I calculated the volume per atom and formation energy of 19 crystals of four elements with PET-OMAD-S, using UPET, and collected the results in the table below. Note on the mean atomic mass: it is derived from the formula, not from the calculations.

```
crystal             volume per atom (Å³)  formation energy (eV/atom)  mean atomic mass (u)
BaSrHgBi2 (P3m1)                   36.14                       -0.70                168.70
CsPbI2Cl (P4/mmm)                  43.98                       -1.26                125.87
Mg2Cd2HgTe5 (R3m)                  33.95                       -0.51                111.20
In4BSb4As (R-3m)                   23.92                        0.22                103.21
Pd4Te3Se4S (P1)                    20.80                       -0.28                 96.37
InGeSbSe4 (I-4m2)                  24.68                       -0.24                 89.30
In8As4PN3 (R3m)                    22.68                        0.06                 80.70
AlGaIn2As4 (Pm)                    25.39                       -0.27                 78.25
Mg6Zn2Te7Se (Imm2)                 25.01                       -0.69                 78.05
ScTaAl2As2 (F222)                  16.65                       -0.46                 71.62
Al2Ga2SbAs3 (Pmm2)                 24.22                       -0.29                 67.49
SrZnPdSi2 (I-4m2)                  18.04                       -0.60                 63.12
ZrHfTi2Si4 (Pm)                    15.83                       -0.89                 59.72
BaCaMg4As4 (P2/m)                  24.81                       -0.93                 57.43
Y6AlGaN8 (C2/m)                    12.89                       -1.50                 46.39
Y3Sc2InN6 (P3m1)                   12.93                       -1.57                 46.29
Na2LiCuSe2 (P-6m2)                 19.72                       -0.84                 45.73
Ti2NbVSi8 (C222)                   13.62                       -0.64                 38.69
RbLi2CuS2 (P-6m2)                  19.30                       -0.34                 37.84
```

Of all the crystals here, CsPbI2Cl has the largest volume per atom (43.98 Å³) and Y6AlGaN8 the smallest volume per atom (12.89 Å³). I see a tendency for crystals with a higher mean atomic mass to have a larger volume per atom too, with some exceptions. This does not hold for Pd4Te3Se4S and BaCaMg4As4: Pd4Te3Se4S has the higher mean atomic mass of the two, 96.37 u against 57.43 u, and still the smaller volume per atom, 20.80 Å³ against 24.81 Å³. Of the crystals in the table, 3 contain silicon. Their mean volume per atom is 15.83 Å³, while the others average 24.19 Å³.